Density and mean nearest-neighbour distance computed for crystals that contain lutetium

For 10 crystals that contain lutetium, the table gives the density and mean nearest-neighbour distance as calculated in UPET 0.3.1 at the PET-OMat-S level. The column for mean atomic mass comes from the formula, not from the calculations.

| crystal | structure | mean atomic mass (u) | density (g/cm³) | mean nearest-neighbour distance (Å) |
|---|---|---|---|---|
| LuPO4 | I4_1/amd | 44.99 | 6.45 | 1.672 |
| LuScAlN3 | I4mm | 48.15 | 6.99 | 2.086 |
| LuAlO3 | P3m1 | 49.99 | 6.82 | 1.931 |
| LuTi2BiO6 | P4/mmm | 57.57 | 7.90 | 2.096 |
| LuCo3B2 | P6/mmm | 62.23 | 9.76 | 2.204 |
| Cs2LiLuCl6 | Fm-3m | 66.04 | 3.75 | 2.827 |
| LuGaAsP | Pmm2 | 87.65 | 5.47 | 2.521 |
| Lu3Sc5Te | P-62m | 97.48 | 6.24 | 3.119 |
| LuPdSb | half-Heusler | 134.38 | 9.66 | 2.823 |
| Lu3NiPt2Bi3 | Imm2 | 177.86 | 12.42 | 2.808 |

- Crystals with a higher mean atomic mass mostly have a larger mean nearest-neighbour distance as well.
- The tendency does not hold for Lu3NiPt2Bi3 and Cs2LiLuCl6. Although Lu3NiPt2Bi3 has a higher mean atomic mass (177.86 u against 66.04 u), its mean nearest-neighbour distance of 2.808 Å is smaller than the 2.827 Å of Cs2LiLuCl6.
- The mean nearest-neighbour distance is largest for Lu3Sc5Te, at 3.119 Å, and smallest for LuPO4, at 1.672 Å.